Computed volume per atom and density of crystals of space group I4_1/amd

This page collects calculated values of volume per atom and density for 16 crystals of space group I4_1/amd. All calculations were carried out in UPET with PET-OMat-S.

| crystal | volume per atom (Å³) | density (g/cm³) |
|---|---|---|
| VO2 | 11.41 | 4.0 |
| W2N | 12.26 | 17.2 |
| ScInN2 | 12.30 | 6.3 |
| Cr2P | 12.58 | 5.9 |
| MgO2 | 12.95 | 2.4 |
| Si2C | 13.23 | 2.9 |
| ThSiO4 | 13.73 | 6.5 |
| CaCrO4 | 14.18 | 3.0 |
| ScCu2 | 15.22 | 6.3 |
| Mo2P | 15.69 | 7.9 |
| W2P | 15.95 | 13.8 |
| CaFe2S4 | 18.18 | 3.7 |
| HfSiS4 | 21.19 | 4.4 |
| AgBiS2 | 22.78 | 6.9 |
| Mg2Sc | 22.92 | 2.3 |
| AgBiSe2 | 25.43 | 7.8 |

Within this table, knowing the density of a crystal gives little indication of its volume per atom. To obtain the density in g/cm³, the mean atomic mass in u is divided by the volume per atom in Å³ and the result is multiplied by 1.6605.